## Crystals that contain arsenic: calculated density, mean nearest-neighbour distance and band gap

We report the density, mean nearest-neighbour distance and band gap of 14 crystals that contain arsenic, calculated at the r2SCAN+rVV10 level with the unnamed code. Values of the mean atomic mass are derived from the formula rather than from the calculations.

| crystal | structure | mean atomic mass (u) | density (g/cm³) | mean nearest-neighbour distance (Å) | band gap (eV) |
|---|---|---|---|---|---|
| Al2B2AsN3 | Pmm2 | 24 | 2.88 | 1.685 | 1.3 |
| MgSiAs2 | I-42d | 51 | 3.62 | 2.418 | 1.4 |
| Al2GaSbAsP | P1 | 59 | 4.10 | 2.428 | 1.4 |
| AlB2As3 | P3m1 | 46 | 4.40 | 2.185 | 0.0 |
| Al2GaSbAs2 | P3m1 | 66 | 4.43 | 2.485 | 0.3 |
| B4As3N | P-43m | 35 | 5.11 | 1.844 | 0.3 |
| As4Te3S3 | C2/m | 78 | 5.18 | 2.572 | 0.0 |
| PbBiAsI2 | P-6m2 | 149 | 5.52 | 3.074 | 0.0 |
| GaInSbAs | R3m | 95 | 5.60 | 2.543 | 0.2 |
| Ga3Sb2As3N4 | P3m1 | 61 | 5.92 | 2.165 | 0.0 |
| In2Sb3As4N3 | P3m1 | 78 | 6.24 | 2.264 | 0.0 |
| FeAsS | P2_1/c | 54 | 6.40 | 2.235 | 0.9 |
| BiAsTe2 | P3m1 | 135 | 7.33 | 2.943 | 0.0 |
| OsAsS | P2_1/c | 99 | 10.11 | 2.343 | 1.3 |

In broad terms, the mean atomic mass tends to be higher where the mean nearest-neighbour distance is larger. MgSiAs2 and Ga3Sb2As3N4 run counter to this tendency. The mean nearest-neighbour distance of MgSiAs2 (2.418 Å) exceeds that of Ga3Sb2As3N4 (2.165 Å), whereas the mean atomic mass of MgSiAs2 (51 u) is lower than that of Ga3Sb2As3N4 (61 u). The largest mean nearest-neighbour distance in the table belongs to PbBiAsI2 (3.074 Å), and the smallest to Al2B2AsN3 (1.685 Å).